# Calculated minimum direct gap and mean nearest-neighbour distance of crystals that contain magnesium

CP2K calculations with PBE+D4 gave the minimum direct gap and mean nearest-neighbour distance of the 8 crystals that contain magnesium tabulated below.

```
crystal     structure  minimum direct gap (eV)  mean nearest-neighbour distance (Å)
MgTe        NiAs type                      1.9                                2.972
MgTe        rock salt                      2.1                                2.971
BaMgSe2          R-3m                      2.0                                2.934
MgSe      zinc blende                      2.4                                2.587
MgO          P6_3/mmc                      3.1                                2.032
MgSiN2           R-3m                      5.0                                1.988
MgSiN2          I-42d                      3.9                                1.843
MgZnH4O4         P2/m                      3.0                                1.208
```

Crystals with a larger minimum direct gap mostly have a smaller mean nearest-neighbour distance. MgSiN2 (R-3m) and MgZnH4O4 run against the tendency. MgSiN2 (R-3m) has the larger minimum direct gap, 5.0 eV against 3.0 eV, yet the larger mean nearest-neighbour distance, 1.988 Å against 1.208 Å.